Below are the density and volume per atom for 17 crystals of space group C2/m that contain oxygen. All values are my own calculations, done with PET-MAD-S 1.6 in UPET 0.3.1.

\begin{tabular}{lrr}
\hline
crystal & density (g/cm³) & volume per atom (Å³) \\
\hline
Li2AlGaO4 & 4.31 & 8.40 \\
V2ZnO6 & 4.42 & 10.98 \\
Mg5CdO6 & 4.58 & 9.96 \\
BaV2Cu3H2O10 & 4.68 & 11.66 \\
Cd2P2O7 & 4.83 & 12.46 \\
NbGaO4 & 5.03 & 12.46 \\
NbCoO4 & 5.09 & 11.74 \\
NbInO4 & 5.27 & 14.28 \\
MgZnO2 & 5.30 & 9.52 \\
Cd2As2O7 & 5.35 & 13.73 \\
GeO2 & 5.35 & 10.82 \\
Cd2Sb2O7 & 5.61 & 15.60 \\
In2Ge2O7 & 5.67 & 12.97 \\
AlInCu2O4 & 5.88 & 11.75 \\
Cd2Bi2O7 & 6.87 & 16.59 \\
MoPb2O5 & 7.01 & 17.49 \\
BaAuO2 & 8.38 & 18.15 \\
\hline
\end{tabular}

On the whole, the volume per atom is larger where the density is higher. I note GeO2 against Cd2P2O7 as an exception: the density is 5.35 g/cm³ vs. 4.83 g/cm³, so the density of GeO2 is higher, while its volume per atom, 10.82 Å³, is smaller than the 12.46 Å³ I get for Cd2P2O7. The density follows from two numbers: mean atomic mass in u over volume per atom in Å³. The factor 1.6605 converts the result to g/cm³. Replacing one element by the next in its group gives Cd2P2O7 12.46 Å³, Cd2As2O7 13.73 Å³, Cd2Sb2O7 15.60 Å³, Cd2Bi2O7 16.59 Å³, so the volume per atom rises at each step. BaAuO2 has the largest volume per atom in the table, 18.15 Å³, and Li2AlGaO4 has the smallest volume per atom, 8.40 Å³. NbInO4 and MgZnO2 have nearly the same density (5.27 g/cm³ and 5.30 g/cm³) but clearly different volumes per atom: 14.28 Å³ and 9.52 Å³.